## Computed density of states near the Fermi level and Fermi velocity for crystals of space group Pmm2

Calculations with WC in FLEUR provided the density of states near the Fermi level and Fermi velocity of 16 crystals of space group Pmm2, which are listed in the table below. All calculations start from structures relaxed beforehand with r2SCAN. The column with the mean atomic mass is derived from the formula and not from any calculation.

| crystal | DOS within 0.2 eV of the Fermi level (states/eV per atom) | mean atomic mass (u) | mean Fermi velocity (×10⁵ m/s) |
|---|---|---|---|
| Ag3Sb | 0.29 | 111 | 8.84 |
| HgSnTeSe | 0.21 | 131 | 6.68 |
| TiWSi2 | 0.41 | 72 | 5.84 |
| IrRu3 | 0.81 | 124 | 5.81 |
| RhRu3 | 0.90 | 102 | 5.05 |
| CoPtW2 | 0.58 | 155 | 4.44 |
| AgPtW2 | 0.52 | 168 | 4.21 |
| CuIrWMo | 0.68 | 134 | 4.06 |
| TaWSiC | 0.42 | 101 | 4.01 |
| CoRu3 | 1.04 | 91 | 3.80 |
| TaWC2 | 0.63 | 97 | 3.64 |
| NbWC2 | 0.63 | 75 | 3.60 |
| NiRu3 | 1.02 | 90 | 3.49 |
| MgCuPI | 0.50 | 61 | 3.22 |
| VWC2 | 0.75 | 65 | 2.95 |
| TiWC2 | 0.83 | 64 | 2.65 |

For most pairs of crystals, the one with the higher Fermi velocity also has the higher mean atomic mass. The trend does not hold for Ag3Sb and AgPtW2. Although the Fermi velocity of Ag3Sb is higher, at 8.84 ×10⁵ m/s compared with 4.21 ×10⁵ m/s, its mean atomic mass is lower: 111 u against 168 u. Averaged over the 5 crystals that contain carbon, the Fermi velocity is 3.37 ×10⁵ m/s. For the remaining crystals the mean is 5.04 ×10⁵ m/s. The calculations say nothing about whether these crystals can all be made. Some of them exist only on paper.